We calculated the bulk modulus and mean nearest-neighbour distance of 15 crystals that contain lithium with PBE, using VASP, and collected the results in this table.

| crystal | bulk modulus (GPa) | mean nearest-neighbour distance (Å) |
|---|---|---|
| Li2TaPO6 (R-3) | 185.04 | 1.802 |
| Li2HfWO6 (R3) | 119.88 | 1.966 |
| Li2NbBiO6 (R-3) | 118.60 | 1.988 |
| LiMgPd2 (Heusler) | 84.93 | 2.681 |
| LiAlC (P6_3/mmc) | 72.25 | 2.196 |
| NaLiSc2F8 (P2/m) | 62.71 | 2.124 |
| BaLi4N2 (I4_1/amd) | 51.07 | 2.111 |
| Li2S (P6_3/mmc) | 40.27 | 2.476 |
| CaLi2Ag3 (P-3m1) | 37.65 | 2.766 |
| LiInS2 (I-42d) | 37.06 | 2.464 |
| Li2CdPb (Heusler) | 32.73 | 2.973 |
| LiCd (P4/mmm) | 30.93 | 2.884 |
| KLiS (P6_3/mmc) | 27.11 | 2.729 |
| Na3LiH4 (Pm-3m) | 25.72 | 2.336 |
| LiInTe2 (R3m) | 21.48 | 2.759 |

At 2.973 Å, the mean nearest-neighbour distance of Li2CdPb is the largest mean nearest-neighbour distance here. The smallest mean nearest-neighbour distance is that of Li2TaPO6, at 1.802 Å. In most cases, the crystals with a larger mean nearest-neighbour distance show a lower bulk modulus. Not every pair fits. The mean nearest-neighbour distance of CaLi2Ag3 is larger than that of Na3LiH4 (2.766 Å against 2.336 Å), and still the bulk modulus of CaLi2Ag3 is higher (37.65 GPa against 25.72 GPa).